Band gap, mean nearest-neighbour distance and density of crystals that contain mercury

Here we give the band gap, mean nearest-neighbour distance and density of 14 crystals that contain mercury. The values come from HSE06 calculations in VASP 6.6.1. The mean atomic mass comes from the formula alone, not from the calculations.

| crystal | band gap (eV) | mean atomic mass (u) | mean nearest-neighbour distance (Å) | density (g/cm³) |
|---|---|---|---|---|
| GaAgHg2S4 (I-42m) | 1.2 | 88.4 | 2.396 | 6.2 |
| HgTe (P6_422) | 0.0 | 164.1 | 2.873 | 8.6 |
| Cu2HgSnTe4 (Aem2) | 0.5 | 119.6 | 2.648 | 6.5 |
| HgCN2 (R-3m) | 1.8 | 60.2 | 1.530 | 7.0 |
| Cu2HgSiSe4 (I-42m) | 1.0 | 84.0 | 2.380 | 6.1 |
| MgHgTe2 (P-4m2) | 1.4 | 120.0 | 2.808 | 5.8 |
| MgHg2PbTe4 (R3m) | 0.8 | 142.9 | 2.864 | 6.3 |
| ZnHg2PbTe4 (R3m) | 0.8 | 148.0 | 2.821 | 6.8 |
| Cd5HgSe6 (P31m) | 1.3 | 103.0 | 2.662 | 5.9 |
| Ca2HgC3N6 (C2/m) | 2.7 | 33.4 | 1.534 | 3.8 |
| Hg3Se2S (P3m1) | 0.0 | 132.0 | 2.621 | 7.7 |
| HgTe (zinc blende) | 0.0 | 164.1 | 2.844 | 7.7 |
| Ag2HgSnTe3S (Cc) | 0.3 | 118.7 | 2.622 | 6.3 |
| Cu2HgSnSe3S (Cm) | 0.5 | 89.4 | 2.418 | 6.2 |

The mean nearest-neighbour distance ranges from 1.530 Å for HgCN2 to 2.873 Å for HgTe (P6_422). The table shows a trend. When the mean atomic mass is higher, the mean nearest-neighbour distance is mostly larger too. Cd5HgSe6 and Hg3Se2S are a counterexample. With 132.0 u against 103.0 u, Hg3Se2S has the higher mean atomic mass. But its mean nearest-neighbour distance is smaller: 2.621 Å, against 2.662 Å for Cd5HgSe6.